### Table of calculated maximum zone-centre phonon frequency without LO shift and density for crystals of space group P-4m2

The table below lists the maximum zone-centre phonon frequency without LO shift and density of 14 crystals of space group P-4m2, calculated with SevenNet-l3i5 in SevenNet 0.13.0. Mean atomic masses are included for reference. They follow from the formula and are not outputs of the calculations.

| crystal | mean atomic mass (u) | max. phonon at Γ, no LO shift (cm⁻¹) | density (g/cm³) |
|---|---|---|---|
| ZrHfGe2O8 | 45.25 | 717.9 | 6.8 |
| MgCdTe2 | 97.98 | 227.6 | 4.6 |
| Ge3Pb | 106.27 | 213.7 | 6.2 |
| HfGeO4 | 52.52 | 725.8 | 8.0 |
| TlNiSb2 | 126.65 | 235.4 | 7.2 |
| FeCoNi3Pd3 | 76.26 | 241.5 | 9.9 |
| InCuSe2 | 84.08 | 196.0 | 5.5 |
| Fe3Ni3Pt2 | 91.72 | 216.9 | 12.4 |
| ZnCuO2 | 40.23 | 439.4 | 5.5 |
| MgHgS2 | 72.25 | 317.5 | 4.8 |
| Hf3Ti5N8 | 55.43 | 575.8 | 8.8 |
| ZrGeO4 | 37.98 | 702.1 | 5.7 |
| ZrHfO4 | 55.62 | 652.6 | 8.0 |
| ZnCdO2 | 52.45 | 480.4 | 6.0 |

No clear relation between the maximum zone-centre phonon frequency without LO shift and the density can be seen in this table. At the two ends of the range in density are MgCdTe2, with 4.6 g/cm³, and Fe3Ni3Pt2, with 12.4 g/cm³. Ge3Pb and Fe3Ni3Pt2 have nearly the same maximum zone-centre phonon frequency without LO shift (213.7 cm⁻¹ and 216.9 cm⁻¹), yet their densities differ clearly, at 6.2 g/cm³ and 12.4 g/cm³. The 3 crystals that contain nickel have a mean density of 9.8 g/cm³, compared with 6.4 g/cm³ for the remaining ones.